## Crystals of space group I-42d that contain oxygen: maximum atomic spin moment, lattice parameter a and formation energy

Using VASP 6.6.1 with PBE+U, we computed the maximum atomic spin moment, lattice parameter a and formation energy of 7 crystals of space group I-42d that contain oxygen. The results are listed in the table. Unlike the other columns, the mean atomic mass did not come from the calculations, since it follows from the formula alone.

| crystal | max. spin moment of an atom (μB) | a (Å) | mean atomic mass (u) | formation energy (eV/atom) |
|---|---|---|---|---|
| KCoO2 | 2.8 | 5.803 | 32.51 | -1.542 |
| K5FeCo2O6 | 4.1 | 8.526 | 33.23 | -1.540 |
| Rb3K2Fe3O6 | 4.1 | 8.791 | 42.72 | -1.580 |
| Rb4KFe3O6 | 4.1 | 8.767 | 46.04 | -1.575 |
| Rb5MnFe2O6 | 4.3 | 8.809 | 49.28 | -1.555 |
| Rb5Fe2NiO6 | 3.6 | 8.723 | 49.55 | -1.410 |
| Cs5FeNi2O6 | 4.1 | 8.850 | 66.70 | -1.349 |

At the top end, the lattice parameter a of Cs5FeNi2O6 was 8.850 Å. At the bottom end was KCoO2, with a lattice parameter a of 5.803 Å. Crystals with a higher mean atomic mass tended to have a larger lattice parameter a as well.

Rb5Fe2NiO6 and Rb3K2Fe3O6 went against this. With 49.55 u, Rb5Fe2NiO6 had a higher mean atomic mass than Rb3K2Fe3O6, which had 42.72 u. Even so, the lattice parameter a of Rb5Fe2NiO6, 8.723 Å, was smaller than that of Rb3K2Fe3O6, 8.791 Å. The mean lattice parameter a was 8.773 Å for the 4 crystals that contain rubidium and 7.726 Å for the remaining ones.